### The effective electron mass and minimum direct gap of crystals of space group R3m

Below are calculated values of the effective electron mass and minimum direct gap for 17 crystals of space group R3m. The method is r2SCAN+rVV10, and the program is VASP. All structures had first been relaxed with PBEsol.

| crystal | electron mass (mₑ) | minimum direct gap (eV) |
|---|---|---|
| Sc3PO7 | 6.628 | 5.59 |
| TiSiC2 | 0.729 | 1.64 |
| ZrSiC2 | 0.507 | 1.27 |
| Sc2AlIn2N5 | 0.452 | 2.03 |
| Y2ScInN4 | 0.396 | 1.88 |
| ZrSi2N4 | 0.326 | 2.59 |
| Y2ScGaN4 | 0.326 | 1.77 |
| HfSi2N4 | 0.309 | 2.75 |
| ZnAlInO4 | 0.280 | 2.36 |
| Y2ScAlN4 | 0.273 | 1.54 |
| Si9Ge | 0.265 | 1.74 |
| Y2Sc2AlN5 | 0.264 | 1.38 |
| InGaZnO4 | 0.221 | 1.67 |
| Cu2IBr | 0.194 | 1.01 |
| MgGeN2 | 0.154 | 0.60 |
| Cd5Se2S3 | 0.123 | 1.07 |
| Cd4HgTe5 | 0.059 | 0.64 |

At the top of the range in effective electron mass stands Sc3PO7, with 6.628 mₑ. At the bottom stands Cd4HgTe5, with 0.059 mₑ. As a tendency, the effective electron mass is larger in crystals whose minimum direct gap is larger. This does not hold for every pair. HfSi2N4 does not fit the pattern when set beside TiSiC2. Its minimum direct gap is larger (2.75 eV against 1.64 eV). Its effective electron mass is smaller (0.309 mₑ against 0.729 mₑ). Consider Y2ScAlN4 0.273 mₑ, Y2ScGaN4 0.326 mₑ, Y2ScInN4 0.396 mₑ. Only one element changes, going down its group. The effective electron mass grows each time.